# On the distance to the site's neighbours and change in volume per atom of point defects in crystals that contain nickel

For 17 point defects in crystals that contain nickel, the table gives the distance to the site's neighbours and change in volume per atom. The values come from calculations with PET-OMat-S, carried out in UPET.

| crystal | crystal structure | defect | mean distance to neighbours (Å) | change in volume (%) |
|---|---|---|---|---|
| Zr2CoNiSi4 | Pm | 12.5% Hf | 3.03 | -0.204 |
| Al2NiAgRu | I4mm | In-doped, cell of 25 atoms | 2.92 | 1.264 |
| LuNiSb | half-Heusler | Au-doped, cell of 24 atoms | 2.83 | 2.699 |
| Sc5Co4Ni | P4/mmm | Ru-doped, cell of 40 atoms | 2.73 | 0.453 |
| MnNiSb | half-Heusler | Au-doped, cell of 24 atoms | 2.72 | 3.718 |
| Ni5Pd3 | Pm | 16.7% Co | 2.63 | -2.455 |
| Mn2CoNiP2 | P2_1/m | 12.5% Fe | 2.63 | -0.420 |
| Ni7Pt | C2/m | 7.14% Pd | 2.59 | 2.508 |
| AlCo2Ni | I4/mmm | Pt-doped, cell of 32 atoms | 2.59 | 1.663 |
| Ni3PtSi2Ge2 | Amm2 | 12.5% Sb | 2.54 | 2.011 |
| FeNi3 | Cu3Au type | Si-doped, cell of 32 atoms | 2.50 | 0.098 |
| Ni | fcc | 3.7% W | 2.50 | 1.648 |
| Fe2CoNi | P4/mmm | 16.7% Mn | 2.47 | -1.513 |
| Ga2FeNi5N2 | I4/mmm | 10% In | 2.42 | 5.988 |
| NiCuSi | half-Heusler | Zn-doped, cell of 24 atoms | 2.36 | 0.697 |
| MnNiP | P-62m | 16.7% Cu | 2.31 | 0.875 |
| AlTlNi6N2 | P4/mmm | 16.7% Zn | 2.08 | 6.894 |

At 3.03 Å, the distance to the site's neighbours of Zr2CoNiSi4 with 12.5% Hf is the largest in the table. At the other end stands AlTlNi6N2 with 16.7% Zn, with 2.08 Å. Sorting the crystals by distance to the site's neighbours leaves their changes in volume per atom without a recognizable pattern.